Here we have 11 crystals of space group I4_1md that contain sulfur, and for each one the table lists the lattice parameter c, band gap and mean nearest-neighbour distance, all calculated with PBEsol in GPAW.

```
crystal     c (Å)  band gap (eV)  mean nearest-neighbour distance (Å)
B2TeS2       8.62            1.7                               1.9887
Al2TeS2     10.07            2.6                               2.3394
Ga2TeS2     10.16            2.0                               2.3610
MgAl2Se2S2  10.48            1.7                               2.4616
SnSeS       10.59            0.5                               2.6188
VS          10.77            0.0                               2.3585
In2TeS2     10.92            1.6                               2.5205
TaS         11.10            0.0                               2.4863
NbS         11.17            0.0                               2.4888
TiS         11.20            0.0                               2.4490
Sb2TeS2     13.16            1.0                               2.5818
```

Broadly, crystals with a larger band gap have a smaller lattice parameter c, though not every pair follows this. Take Sb2TeS2 and VS, though. The band gap of Sb2TeS2 is larger, 1.0 eV to 0.0 eV, but its lattice parameter c, at 13.16 Å, is larger than the 10.77 Å of VS. Nothing in the table has a lattice parameter c above that of Sb2TeS2, 13.16 Å, or below that of B2TeS2, 8.62 Å. Swap one element for the next one down its group, keep the rest, and the lattice parameter c increases at every step: B2TeS2 8.62 Å, Al2TeS2 10.07 Å, Ga2TeS2 10.16 Å, In2TeS2 10.92 Å.